For 20 films that contain lead we have calculated the electron affinity, band gap and surface energy with r2SCAN, using VASP 6.6.1, and the results are collected in the following table.

```
crystal         crystal structure    film  electron affinity (eV)  band gap (eV)  surface energy (J/m²)
MoPbO4(001)                I4_1/a   6.0 Å                    3.95           3.45                   0.29
Ba2SnPbO6(100)               I4/m  11.8 Å                    5.56           0.60                   1.09
PbSe(110)               rock salt  11.0 Å                    4.25           0.30                   0.49
Pb3TeSe2(110)                P2/m   7.6 Å                    4.06           0.96                   0.35
CdPb2S3(100)                 Immm   8.0 Å                    3.17           1.65                   0.42
CuPbAsO4(010)                 P-1  11.4 Å                    3.38           2.30                   0.31
SnPbTeSe(100)              P4/nmm   6.6 Å                    3.96           0.41                   0.38
PbS(110)                rock salt  12.5 Å                    3.25           1.43                   0.33
PbTe(11-20)             NiAs type  11.2 Å                    4.28           0.18                   0.38
PbF2(001)                    Pnma  15.3 Å                    1.67           4.88                   0.26
PbSnS2(010)                  Amm2  10.3 Å                    3.80           1.19                   0.37
TlPbI3(110)                  Cmcm   8.7 Å                    3.30           2.90                   0.16
Pb4TeSe2S(001)               C2/m  14.2 Å                    4.11           1.39                   0.39
Pb2SeS(100)                P4/nmm   4.3 Å                    3.07           1.90                   0.21
PbHBrO(100)                  Pnma   7.3 Å                    3.43           3.33                   0.36
PbO2(001)                  rutile   3.4 Å                    6.70           1.51                   0.90
ZnPbS2(11-20)                 R3m   3.9 Å                    3.15           2.27                   0.29
Pb7SeS6(100)                 C2/m   8.6 Å                    3.82           0.96                   0.42
SnPbSe2(11-20)               R-3m  17.3 Å                    3.74           0.78                   0.26
Ca2PbO4(010)                 Pbam   4.9 Å                    2.93           2.25                   1.28
```

The largest band gap in the table belongs to PbF2(001) (4.88 eV), the smallest to PbTe(11-20) (0.18 eV). Crystals with a larger band gap tend to have a smaller electron affinity, though the rule is not without exceptions. Compare MoPbO4(001) with CdPb2S3(100). The band gap is 3.45 eV for MoPbO4(001) and 1.65 eV for CdPb2S3(100), so that of MoPbO4(001) is larger. Even so, the electron affinity of MoPbO4(001), 3.95 eV, is larger than that of CdPb2S3(100), 3.17 eV. Averaged over the 4 crystals that contain tellurium, the band gap comes to 0.73 eV, compared with 1.98 eV for the rest.